Each of the 16 films with (10-10) faces in the table has its mean nearest-neighbour distance and surface energy from a calculation with PET-MAD-S 1.6, run in UPET.

| crystal | crystal structure | film | mean nearest-neighbour distance (Å) | surface energy (J/m²) |
|---|---|---|---|---|
| ZnO(10-10) | wurtzite | 14.2 Å | 1.925 | 1.11 |
| YRe2(10-10) | P6_3/mmc | 4.7 Å | 2.664 | 2.22 |
| Ba3BiN(10-10) | P6_3/mmc | 20.2 Å | 2.888 | 0.41 |
| CdPbS2(10-10) | R-3m | 5.8 Å | 2.569 | 0.52 |
| CuPtSn2(10-10) | P-3m1 | 10.6 Å | 2.633 | 0.95 |
| Hf3Sb2S3(10-10) | P-62m | 18.7 Å | 2.571 | 1.26 |
| Mg2ZnO3(10-10) | P-3m1 | 5.2 Å | 1.945 | 2.54 |
| MoGe(10-10) | P6/mmm | 10.9 Å | 2.595 | 2.23 |
| V2WC3(10-10) | P-62c | 4.3 Å | 1.995 | 3.61 |
| Sc2AlN3(10-10) | P-3m1 | 13.4 Å | 2.045 | 3.48 |
| Al2In(10-10) | CdI2 type | 10.6 Å | 2.801 | 0.49 |
| InP(10-10) | wurtzite | 7.3 Å | 2.493 | 0.61 |
| Pb4SeS3(10-10) | R-3m | 6.2 Å | 2.718 | 0.42 |
| In(10-10) | R-3m | 9.3 Å | 3.129 | 0.37 |
| InSb(10-10) | wurtzite | 15.9 Å | 2.809 | 0.40 |
| Ti2Ga(10-10) | P6_3/mmc | 3.9 Å | 2.637 | 2.27 |

In general, the surface energy is lower where the mean nearest-neighbour distance is larger, though not in every case. Compare YRe2(10-10) with CdPbS2(10-10): a larger mean nearest-neighbour distance for YRe2(10-10) (2.664 Å against 2.569 Å) comes with a higher surface energy (2.22 J/m² against 0.52 J/m²).

Ti2Ga(10-10) and InP(10-10) also break the trend. The mean nearest-neighbour distance of Ti2Ga(10-10) is larger (2.637 Å vs. 2.493 Å), but its surface energy is higher (2.27 J/m² vs. 0.61 J/m²). Of all entries, In(10-10) shows the largest mean nearest-neighbour distance and ZnO(10-10) the smallest mean nearest-neighbour distance. For CdPbS2(10-10) and MoGe(10-10), the mean nearest-neighbour distances almost match at 2.569 Å and 2.595 Å, yet the surface energies are clearly apart, 0.52 J/m² against 2.23 J/m².